Crystals that contain bismuth: formation energy, minimum optical phonon frequency and maximum zone-centre phonon frequency without LO shift

Below are the formation energy, minimum optical phonon frequency and maximum zone-centre phonon frequency without LO shift for 9 crystals that contain bismuth. All values were calculated with MACE-MPA-0 using MACE.

| crystal | formation energy (eV/atom) | min. optical phonon at Γ (cm⁻¹) | max. phonon at Γ, no LO shift (cm⁻¹) |
|---|---|---|---|
| SrBi2O6 (P-31m) | -1.5361 | 80 | 577.62 |
| AgBiS2 (R-3m) | -0.2455 | 53 | 240.65 |
| YBiH2O4 (Pm) | -2.0509 | 40 | 3674.14 |
| AgAuBi2 (Immm) | 0.0522 | 39 | 127.86 |
| Mg3BiAs2P (P-6m2) | -0.1986 | 36 | 396.08 |
| NaHf2BiO6 (P4mm) | -2.8063 | -32 | 764.50 |
| ScAl2BiO6 (R32) | -2.7336 | -218 | 731.56 |
| CsTi2BiO6 (P4/mmm) | -2.4122 | -221 | 734.86 |
| Na3Bi2PS6 (P-3m1) | -0.5957 | -244 | 317.63 |

At the top of the range of formation energy is AgAuBi2 with 0.0522 eV/atom. At the bottom is NaHf2BiO6 with -2.8063 eV/atom. A higher formation energy mostly goes with a lower maximum zone-centre phonon frequency without LO shift in this table. Compare YBiH2O4 with ScAl2BiO6. The formation energy of YBiH2O4 is higher (-2.0509 eV/atom against -2.7336 eV/atom), while its maximum zone-centre phonon frequency without LO shift is higher (3674.14 cm⁻¹ against 731.56 cm⁻¹). The 5 crystals that contain oxygen have a mean formation energy of -2.3078 eV/atom. For the others, the mean is -0.2469 eV/atom.

In the table above, a negative phonon frequency stands for an imaginary one, and an imaginary frequency means that the structure is not stable in this form.